## Elastic constant C12 and shear modulus calculated for elemental crystals

Here the elastic constant C12 and shear modulus of 11 elemental crystals are shown. Each value was calculated in LAMMPS, with EAM as the method.

```
crystal        C12 (GPa)  shear modulus (GPa)
Mg (P6_3/mmc)       28.4                   19
Mg (bcc)            36.3                   19
Zr (fcc)            81.9                   28
Zr (hcp)            83.4                   31
Ti (P6/mmm)        100.5                   32
Au (P6_3/mmc)      155.7                   28
Au (hcp)           155.8                   28
Ta (bcc)           158.1                   68
Ru (fcc)           209.7                  209
Re (hcp)           299.7                  169
Re (fcc)           310.6                  161
```

In general, the shear modulus tends to be higher where the elastic constant C12 is higher. This is a tendency, not a strict rule. Not all crystals follow the trend, as Au (P6_3/mmc) and Zr (hcp) show. The elastic constant C12 is higher for Au (P6_3/mmc) (155.7 GPa versus 83.4 GPa), but the shear modulus of Au (P6_3/mmc), 28 GPa, is lower than that of Zr (hcp), 31 GPa. Another exception is seen when Au (hcp) is compared with Ti. Although the elastic constant C12 of Au (hcp) is higher (155.8 GPa versus 100.5 GPa), the shear modulus of Au (hcp) is lower, with 28 GPa against 32 GPa.